For 8 films with (010) faces, the mean nearest-neighbour distance, band gap, surface energy and ionisation energy were calculated with PBE in the unnamed plane-wave code. The values are given below.

| crystal | crystal structure | film | mean nearest-neighbour distance (Å) | band gap (eV) | surface energy (J/m²) | ionisation energy (eV) |
|---|---|---|---|---|---|---|
| Ca4LiGaAs4(010) | Cm | 8.5 Å | 2.6426 | 0.5 | 0.8 | 3.8 |
| AlGaInBSb4(010) | Cm | 10.7 Å | 2.4988 | 0.6 | 0.2 | 4.7 |
| Sn3PbO8(010) | Cmmm | 6.9 Å | 2.0517 | 0.6 | 0.7 | 7.6 |
| SiGeN2O(010) | Cm | 4.5 Å | 1.6922 | 0.7 | 1.9 | 6.3 |
| GaInAsP(010) | Cm | 6.2 Å | 2.4607 | 1.0 | 0.5 | 5.3 |
| SnSiO4(010) | Cmmm | 13.0 Å | 1.8631 | 1.4 | 1.0 | 7.3 |
| LaInCu2O4(010) | C2/m | 3.6 Å | 1.9024 | 1.6 | 0.5 | 4.9 |
| SiO2(010) | Pna2_1 | 7.1 Å | 1.5886 | 3.6 | 1.9 | 8.0 |

Of all entries, the band gap is largest for SiO2(010), at 3.6 eV, and smallest for Ca4LiGaAs4(010), at 0.5 eV. A larger mean nearest-neighbour distance tends to go with a smaller band gap, though not in every case. Against the tendency, the band gap of LaInCu2O4(010) is larger than that of SiGeN2O(010) (1.6 eV against 0.7 eV), although LaInCu2O4(010) has the larger mean nearest-neighbour distance (1.9024 Å against 1.6922 Å).